The entries of the following table give the net spin moment per atom, density of states near the Fermi level and degree of spin polarisation near the Fermi level of 8 crystals of four elements, as computed with PBEsol in CP2K. The geometries were taken from an earlier relaxation with rev-vdW-DF2. Of the quantities in the table, the mean atomic mass is the one that follows from the formula rather than from a calculation.

| crystal | structure | net moment per atom (μB) | mean atomic mass (u) | DOS within 0.2 eV of the Fermi level (states/eV per atom) | degree of spin polarisation (%) |
|---|---|---|---|---|---|
| VSnBiTe4 | R3m | 0.30 | 127.0 | 0.48 | 86 |
| VWTeSe3 | P3m1 | 0.14 | 99.9 | 0.30 | 46 |
| TiPtMoSe6 | R3 | 0.19 | 90.3 | 0.56 | 34 |
| VReSe2S2 | P-6m2 | 0.14 | 76.5 | 0.67 | 22 |
| FePdAsCl | Pmm2 | 0.77 | 68.2 | 0.84 | 37 |
| Cr2TeBr2O | Pmm2 | 1.09 | 67.9 | 0.55 | 90 |
| FeNiAsCl | Pmm2 | 0.75 | 56.2 | 0.98 | 34 |
| MnFeAsCl | Pmm2 | 1.02 | 55.3 | 0.62 | 36 |

Sorting the crystals by net spin moment per atom reveals a general tendency for the mean atomic mass to be lower where the net spin moment per atom is larger. A counterexample is provided by VSnBiTe4, whose net spin moment per atom of 0.30 μB is larger than the 0.14 μB of VReSe2S2, while its mean atomic mass of 127.0 u is higher than that of VReSe2S2, which is 76.5 u. The 3 crystals that contain selenium have a mean net spin moment per atom of 0.16 μB, while the mean for the remaining crystals is 0.79 μB. Whether all of these crystals can be made is not something calculations of this kind can show, and some exist only on paper.